### Computed band gap, formation energy and volume per atom of selected crystals of space group P3m1

The band gap, formation energy and volume per atom of 12 crystals of space group P3m1 are given in the table below. None of these values is measured: each was calculated with r2SCAN in the unnamed code.

| crystal | band gap (eV) | formation energy (eV/atom) | volume per atom (Å³) |
|---|---|---|---|
| HgCdTe2 | 0.19 | -0.3753 | 35.41 |
| TiSn3O8 | 3.13 | -1.8006 | 27.54 |
| Al3Ga2InAs6 | 0.82 | -0.5089 | 23.73 |
| Al6SbP5 | 0.45 | -0.6117 | 21.87 |
| TaNbP2 | 0.00 | -0.2156 | 19.74 |
| TiSi3O8 | 4.75 | -3.0210 | 18.56 |
| TiTa | 0.00 | 0.1628 | 17.88 |
| Ga2InBi3N6 | 0.00 | 0.3177 | 16.46 |
| Nb4As3C | 0.00 | -0.5083 | 16.08 |
| Ga3PN2 | 0.00 | -0.3457 | 14.06 |
| AlNi2Cu | 0.00 | -0.3311 | 11.30 |
| TiNbMo2N4 | 0.00 | -0.9501 | 10.11 |

The volume per atom is largest for HgCdTe2, at 35.41 Å³, and smallest for TiNbMo2N4, at 10.11 Å³. The data suggest that the band gap tends to increase with the volume per atom, even if not every crystal follows this. One exception concerns HgCdTe2 and TiSi3O8. The volume per atom is larger for HgCdTe2 (35.41 Å³) than for TiSi3O8 (18.56 Å³), while the band gap of HgCdTe2, at 0.19 eV, is smaller than that of TiSi3O8, at 4.75 eV. Averaged over the 3 crystals that contain nitrogen, the volume per atom is 13.54 Å³, compared with 21.35 Å³ for the rest.